## Point defects in crystals that contain zirconium compared by distance to the site's neighbours, density of states near the Fermi level and change in volume per atom

I calculated the distance to the site's neighbours, density of states near the Fermi level and change in volume per atom for 16 point defects in crystals that contain zirconium with r2SCAN, using the unnamed code, and put the results in the table below.

```
crystal    crystal structure                                           defect  mean distance to neighbours (Å)  DOS within 0.4 eV of the Fermi level (states/eV per atom)  change in volume (%)
ZrB2                  P6/mmm                       Nb-doped, cell of 24 atoms                            2.518                                                       0.14                  -1.4
ZrHf2CN2                P3m1                       Bi-doped, cell of 24 atoms                            2.455                                                       0.25                   3.3
ZrHfN2                P4/mmm  6.25% Pb, +1% biaxial strain in the (001) plane                            2.413                                                       0.31                   0.5
Zr4HfTiN6                 Cm                                         8.33% Se                            2.507                                                       0.32                   6.1
ZrNb3C4                 R-3m                       Ti-doped, cell of 32 atoms                            2.249                                                       0.32                  -1.3
ZrAl2Ga               I4/mmm                       Zn-doped, cell of 36 atoms                            2.918                                                       0.33                   0.0
ZrHfTiN3                P3m1                                         11.1% Sc                            2.252                                                       0.33                  -0.3
ZrHfNbN3                Imm2                       Sc-doped, cell of 30 atoms                            2.233                                                       0.33                  -0.5
ZrTi2N3               I4/mmm                       Pb-doped, cell of 30 atoms                            2.413                                                       0.36                   4.6
ZrTiH2                  Pmmm                       Mn-doped, cell of 32 atoms                            1.889                                                       0.46                   0.2
ZrCo2Si2              I4/mmm                       Bi-doped, cell of 25 atoms                            3.003                                                       0.53                   2.6
Zr5Te4                  I4/m                                         6.67% Ta                            3.101                                                       0.57                  -1.0
Zr4Hf                  P-6m2                                          16.7% Y                            3.267                                                       0.94                   1.1
Zr2Fe                 I4/mcm                       Mn-doped, cell of 24 atoms                            2.740                                                       1.01                   0.1
Zr6In2Co               P-62m                       Ta-doped, cell of 27 atoms                            3.180                                                       1.04                  -1.1
YZr2Ti                  P3m1                                         4.17% Lu                            3.180                                                       1.15                   0.4
```

At the top end for change in volume per atom is Zr4HfTiN6 with 8.33% Se with 6.1 %. At the bottom is Nb-doped ZrB2 with -1.4 %. In this set, knowing the distance to the site's neighbours doesn't tell you much about the change in volume per atom. Nb-doped ZrB2 and Zr4HfTiN6 with 8.33% Se have nearly the same distance to the site's neighbours (2.518 Å and 2.507 Å), but clearly different values of change in volume per atom: -1.4 % and 6.1 %.